# Calculated maximum atomic spin moment and maximum gap near the Fermi level for point defects in crystals that contain hafnium

This table covers 10 point defects in crystals that contain hafnium. It shows maximum atomic spin moment and maximum gap near the Fermi level. These were computed with PBE, using SIESTA. Before these calculations, the structures had been relaxed with PBEsol.

```
crystal    crystal structure                                                               defect  max. spin moment of an atom (μB)  max. gap near the Fermi level (eV)
Hf3Ge3N8                  R3                                     N interstitial, cell of 29 atoms                             0.357                                 1.0
Hf3N4                  Fd-3m                                           Al-doped, cell of 28 atoms                             0.091                                 1.0
HfO2                  P2_1/c                                                              6.25% N                             0.751                                 2.6
Zr2HfGeO8                 Pm                                           Nb-doped, cell of 24 atoms                             0.628                                 3.5
HfSnO4                  Cmmm  Sn vacancy, +3% biaxial strain in the (001) plane, cell of 23 atoms                             0.752                                 2.3
Zr3HfO8                P-4m2                                                              6.25% N                             0.517                                 2.9
Ba2ZrHfO6             P4/mmm                                                              16.7% N                             0.791                                 2.0
ZrHfO4                  Cmmm                                         Zr vacancy, cell of 23 atoms                             0.788                                 3.6
Hf2N2O                  C2/m                   Hf vacancy (next to 4 N and 3 O), cell of 29 atoms                             0.624                                 1.1
HfSe2                      –                                  Se vacancy, sheet, cell of 35 atoms                             0.000                                 0.9
```

Sort the crystals by maximum atomic spin moment. The maximum gap near the Fermi level then mostly rises along the list. So a larger maximum atomic spin moment tends to go with a larger maximum gap near the Fermi level. Compare Ba2ZrHfO6 with 16.7% N with Nb-doped Zr2HfGeO8. Ba2ZrHfO6 with 16.7% N has the larger maximum atomic spin moment: 0.791 μB against 0.628 μB. Its maximum gap near the Fermi level is smaller, though: 2.0 eV against 3.5 eV. The Zr vacancy in ZrHfO4 has the largest maximum gap near the Fermi level, at 3.6 eV. The Se vacancy in HfSe2 has the smallest, at 0.9 eV. Split the table in two. The 7 crystals that contain oxygen have a mean maximum gap near the Fermi level of 2.6 eV. The rest have a mean of 1.0 eV.